**Density and formation energy of crystals that contain germanium**

Listed here are 21 crystals that contain germanium together with their density and formation energy, each obtained from an r2SCAN calculation in the unnamed plane-wave code.

```
crystal,density (g/cm³),formation energy (eV/atom)
W3Ge4 (I4/mmm),13.217,0.1187
Pt4Si3Ge (R3m),12.795,-0.4778
WSiGe (P3_212),11.109,0.0257
MnCoAuGe (F-43m),10.634,0.0273
Hf4Si3Ge (P2/m),10.111,-0.4556
TiTaSi2Ge2 (C2),7.908,-0.3683
Cd2GeSnO6 (R3),7.539,-1.5885
Ni2SiGe (Pmm2),7.446,-0.2488
SrPd2Ge2 (I4/mmm),7.430,-0.7353
SiGeSnPb5 (P222),7.345,0.2594
Ge3Pb3Te5S (Pmmm),6.950,-0.1555
YCdGe (P6_3/mmc),6.839,-0.5230
CaAg2Ge2 (I4/mmm),6.539,-0.3209
Ge4Sn (I-4m2),5.400,0.0414
Ge3Se2S (Immm),5.291,-0.1360
SiGe5N8 (Cc),4.966,-0.3493
Si3Ge3SnC (Amm2),4.539,0.2095
Si4GeSn3 (P-43m),4.372,0.1411
Si3GeC2 (P2_1),3.775,0.1229
Si7GeC8 (R3m),3.602,-0.2639
Ca6SiGeN2 (Fm-3m),2.794,-0.8090
```

- The density ranges from 2.794 g/cm³ for Ca6SiGeN2 to 13.217 g/cm³ for W3Ge4.
- For the crystals listed, the formation energy and the density appear to be unrelated in any clear way.
- Among the 3 crystals that contain carbon, the density averages 3.972 g/cm³, while the others average 7.705 g/cm³.